Survey of density of states near the Fermi level and distance to the site's neighbours in point defects in crystals that contain silicon

Using VASP 6.6.1 with LDA, we computed the density of states near the Fermi level and distance to the site's neighbours for a set of 21 point defects in crystals that contain silicon, listed in the table that follows.

\begin{tabular}{lrrrr}
\hline
crystal & crystal structure & defect & DOS within 0.4 eV of the Fermi level (states/eV per atom) & mean distance to neighbours (Å) \\
\hline
TiSi & Cmmm & 6.25\% Zr & 0.583 & 2.78 \\
TiPdPt2Si4 & Pm & 25\% Sb & 0.555 & 2.75 \\
TiVSi2 & Pmmm & 12.5\% W & 0.667 & 2.70 \\
WSiGe & I4mm & 11.1\% Ta & 0.222 & 2.67 \\
Si5Sn3 & R3m & 16.7\% Sb, +1.6\% biaxial strain in the (0001) plane & 0.210 & 2.65 \\
PdPt3Si2Ge2 & Pm & 25\% Al & 0.236 & 2.64 \\
PdPtSi2 & Pmn2\_1 & Zn-doped, cell of 32 atoms & 0.235 & 2.62 \\
CoNiSi4 & R-3m & 25\% As & 0.349 & 2.59 \\
PdPt3Si4 & Pm & 16.7\% Co, +1.5\% biaxial strain in the (010) plane & 0.260 & 2.58 \\
Co2NiSi6 & P-3m1 & 16.7\% Ge & 0.241 & 2.55 \\
Li4HgRh2Si & R3m & Ga-doped, cell of 32 atoms & 0.367 & 2.54 \\
SiSn & P3m1 & As-doped, cell of 24 atoms & 0.265 & 2.53 \\
Si3Ge2C & I-4m2 & 25\% Sb & 0.214 & 2.51 \\
Pt5SiSb & P4/mmm & 10\% Ir & 0.327 & 2.47 \\
CoNi3Si8 & Pmmm & Zn-doped, cell of 24 atoms & 0.293 & 2.44 \\
Fe3Si & Fm-3m & Ga-doped, cell of 32 atoms & 1.014 & 2.42 \\
Co3NiSi8 & Pm-3m & Sb-doped, cell of 24 atoms & 0.229 & 2.39 \\
MnCo2Si & Heusler & 6.25\% Fe & 0.545 & 2.38 \\
MoSiC2 & P3m1 & P-doped, cell of 32 atoms & 0.382 & 2.30 \\
Mg2PtSi & P6\_3/mmc & Fe-doped, cell of 32 atoms & 0.209 & 2.28 \\
Fe5SiB2 & I4/mcm & 10\% Mn & 1.109 & 2.16 \\
\hline
\end{tabular}

The highest density of states near the Fermi level belongs to Fe5SiB2 with 10% Mn and the lowest density of states near the Fermi level to Fe-doped Mg2PtSi, with 1.109 states/eV per atom and 0.209 states/eV per atom respectively. Across this set, knowing the density of states near the Fermi level of a crystal says little about its distance to the site's neighbours. Averaged over the 3 crystals that contain titanium, the density of states near the Fermi level is 0.602 states/eV per atom. For the others it is 0.373 states/eV per atom.